This table gives calculated Young's modulus and minimum optical phonon frequency for 9 crystals of space group P2/m. The method is EAM, and the calculations were done in LAMMPS.

| crystal | Young's modulus (GPa) | min. optical phonon at Γ (cm⁻¹) |
|---|---|---|
| WMo3 | 344.9 | 144.50 |
| W3Mo5 | 353.1 | 137.26 |
| Co3Ni4Pd | 172.4 | 118.30 |
| TaMo5 | 297.9 | 100.97 |
| FeCo2Pd | 144.6 | 85.32 |
| Co2CuAg | 116.4 | 71.24 |
| Ti3Al2Cu | 87.5 | 66.36 |
| Co2CuAg3 | 69.5 | 59.01 |
| Fe3Ag4Pd3Pt2 | 155.9 | 58.02 |

There is a broad trend in the table. A higher minimum optical phonon frequency tends to go with a higher Young's modulus, though not in every case. Compare Co2CuAg with Fe3Ag4Pd3Pt2. With 71.24 cm⁻¹ against 58.02 cm⁻¹, Co2CuAg has the higher minimum optical phonon frequency. Its Young's modulus, however, is lower, at 116.4 GPa against 155.9 GPa. WMo3 has the highest minimum optical phonon frequency in the table, 144.50 cm⁻¹. The lowest minimum optical phonon frequency belongs to Fe3Ag4Pd3Pt2, at 58.02 cm⁻¹. The 3 crystals that contain molybdenum have a mean minimum optical phonon frequency of 127.58 cm⁻¹. For the others, the mean is 76.38 cm⁻¹.